# Table of mean nearest-neighbour distance and density of states near the Fermi level for crystals that contain germanium

For 17 crystals that contain germanium, the mean nearest-neighbour distance and density of states near the Fermi level were calculated with r2SCAN using GPAW. The results are given in the table. Mean atomic masses were computed from the formula of each crystal and are not results of the calculations.

\begin{tabular}{lrrr}
\hline
crystal & mean nearest-neighbour distance (Å) & mean atomic mass (u) & DOS within 0.2 eV of the Fermi level (states/eV per atom) \\
\hline
Ni3Pd3Si2Ge (P-6) & 2.3780 & 69.35 & 0.2 \\
Fe2CoGe (F-43m) & 2.4712 & 60.81 & 0.7 \\
ScHgGe (half-Heusler) & 2.8033 & 106.06 & 0.7 \\
NbWSi3Ge (Cm) & 2.6428 & 72.27 & 0.2 \\
PdRuSiGe (P2\_1) & 2.4641 & 77.05 & 0.1 \\
CoCu2GeTe4 (I-42m) & 2.5632 & 96.13 & 0.2 \\
Si3Ge3SnC (P3m1) & 2.2462 & 54.11 & 0.0 \\
TiVNiGe (Pmn2\_1) & 2.4982 & 57.53 & 0.9 \\
NbGe2 (I4/mmm) & 2.7665 & 79.39 & 0.3 \\
Ni2Pt2SiGe3 (Pm) & 2.3674 & 94.19 & 0.3 \\
Ti3Pd3Si2Ge (P-62m) & 2.5171 & 65.74 & 0.5 \\
SiGeC (Ima2) & 1.8725 & 37.58 & 0.3 \\
MnCo2Ge (Heusler) & 2.4669 & 61.36 & 0.3 \\
Ni2PtSi3Ge3 (Amm2) & 2.4255 & 68.29 & 0.4 \\
TiWGe2 (Pmm2) & 2.6546 & 94.24 & 0.4 \\
Ge6SnPb (P3m1) & 2.5413 & 95.21 & 0.2 \\
Ta3Si2Ge4 (C222) & 2.6048 & 98.84 & 0.3 \\
\hline
\end{tabular}

ScHgGe has the largest mean nearest-neighbour distance of all entries, 2.8033 Å, while SiGeC has the smallest mean nearest-neighbour distance, 1.8725 Å. With some exceptions, the crystals with a larger mean nearest-neighbour distance are also those with a higher mean atomic mass.

Compared with Ni2Pt2SiGe3, TiVNiGe has a larger mean nearest-neighbour distance (2.4982 Å against 2.3674 Å) and nevertheless a lower mean atomic mass (57.53 u against 94.19 u). For Ti3Pd3Si2Ge and Ge6SnPb, the mean nearest-neighbour distance differs only slightly (2.5171 Å against 2.5413 Å), whereas the mean atomic mass differs considerably (65.74 u against 95.21 u).